Calculated substitution energy, change in volume per atom and distance to the site's neighbours for indium-doped crystals

The table lists substitution energy, change in volume per atom and distance to the site's neighbours for 10 indium-doped crystals, all calculated at the SevenNet-l3i5 level with SevenNet.

| crystal | crystal structure | defect | substitution energy (eV) | change in volume (%) | mean distance to neighbours (Å) |
|---|---|---|---|---|---|
| Cd6SeS5 | P3m1 | In-doped, cell of 36 atoms | 0.005 | 0.0 | 2.60 |
| HfTaAlC | P-3m1 | In-doped, cell of 32 atoms | 0.242 | 0.8 | 3.11 |
| ScTaPb2O6 | Amm2 | In-doped, cell of 30 atoms | 0.758 | -0.1 | 2.29 |
| AlGaAsP | Pmm2 | In-doped, cell of 32 atoms | 0.762 | 1.6 | 2.59 |
| MgZnO2 | Cm | In-doped, −1.5% biaxial strain in the (10-10) plane, cell of 36 atoms | 0.824 | 1.2 | 2.09 |
| GeC | R3m | In-doped, cell of 30 atoms | 1.611 | 1.9 | 2.20 |
| Nb3Ga | Pm-3n | In-doped, cell of 32 atoms | 0.740 | 1.0 | 2.97 |
| NbMoN2 | P-3m1 | In-doped, cell of 32 atoms | 0.658 | 1.6 | 2.44 |
| HfTiO4 | Pmc2_1 | In-doped, cell of 24 atoms | 5.952 | 5.2 | 2.12 |
| CeMgPd | P-62m | In-doped, cell of 27 atoms | 0.920 | 2.2 | 3.15 |

Sorting by change in volume per atom puts the crystals roughly, but not strictly, in order of rising substitution energy. Compare In-doped HfTaAlC with In-doped ScTaPb2O6. The change in volume per atom of In-doped HfTaAlC is 0.8 %, that of In-doped ScTaPb2O6 -0.1 %, and yet the substitution energy of In-doped HfTaAlC (0.242 eV) is lower than that of In-doped ScTaPb2O6 (0.758 eV). The substitution energy ranges from 0.005 eV for In-doped Cd6SeS5 to 5.952 eV for In-doped HfTiO4.